## Crystals that contain iron and their computed maximum atomic spin moment and formation energy

Here we have 7 crystals that contain iron. Their maximum atomic spin moment and formation energy were computed with PBE, using GPAW 26.7.0. Unlike the other columns, the mean atomic mass needs no calculation, since the formula fixes it.

| crystal | mean atomic mass (u) | max. spin moment of an atom (μB) | formation energy (eV/atom) |
|---|---|---|---|
| ScFe6Sn6 (P6/mmm) | 84 | 2.2 | −0.1044 |
| TlFe3Se3 (P6_3/m) | 87 | 2.0 | −0.2759 |
| HfInFe2Sb (I4mm) | 105 | 2.5 | 0.1663 |
| Fe3CoNi2B6 (Amm2) | 34 | 1.0 | −0.3308 |
| Fe9Pt2Ge (Cmmm) | 80 | 2.6 | −0.0732 |
| Mg2CrFe (P4/mmm) | 39 | 3.3 | 0.4281 |
| FeNi9Pt2 (Cmmm) | 81 | 2.9 | −0.0671 |

The formation energy and the maximum atomic spin moment tend to go up together: where the formation energy is higher, the maximum atomic spin moment is mostly larger as well. Look at HfInFe2Sb and Fe9Pt2Ge to see that the rule is not strict: HfInFe2Sb has a higher formation energy (0.1663 eV/atom against −0.0732 eV/atom), but a smaller maximum atomic spin moment (2.5 μB against 2.6 μB). Looking at the formation energy, Mg2CrFe sits at the top with 0.4281 eV/atom, while Fe3CoNi2B6 is at the bottom with −0.3308 eV/atom.